Maximum atomic spin moment and degree of spin polarisation near the Fermi level of crystals of space group P4/mmm

For 8 crystals of space group P4/mmm, the maximum atomic spin moment and degree of spin polarisation near the Fermi level were calculated with vdW-DF. The calculations were run in SIESTA, and the results are collected in the table below. Before these calculations, all structures were relaxed with PBEsol. Mean atomic masses are taken from the formula of each crystal.

| crystal | mean atomic mass (u) | max. spin moment of an atom (μB) | degree of spin polarisation (%) |
|---|---|---|---|
| CoPd | 83 | 1.8 | 78.5 |
| Fe3Co2Ni | 57 | 2.7 | 74.0 |
| KLaCo2O6 | 39 | 1.7 | 73.0 |
| MnFeNi6 | 58 | 3.1 | 38.8 |
| MnFePd6 | 94 | 3.8 | 25.1 |
| Ti2ZnAg | 67 | 0.5 | 14.9 |
| CoNi2PtRu4 | 97 | 1.2 | 8.7 |
| MnFePt6 | 160 | 3.7 | 0.5 |

Crystals with a higher mean atomic mass tend to have a lower degree of spin polarisation near the Fermi level. The tendency does not hold for CoPd and KLaCo2O6. Of the two, CoPd has the higher mean atomic mass, at 83 u compared with 39 u. Its degree of spin polarisation near the Fermi level, however, is higher: 78.5 % compared with 73.0 %. Fe3Co2Ni and MnFeNi6 have nearly the same mean atomic mass, at 57 u and 58 u. Their degrees of spin polarisation near the Fermi level, however, differ clearly: 74.0 % and 38.8 %.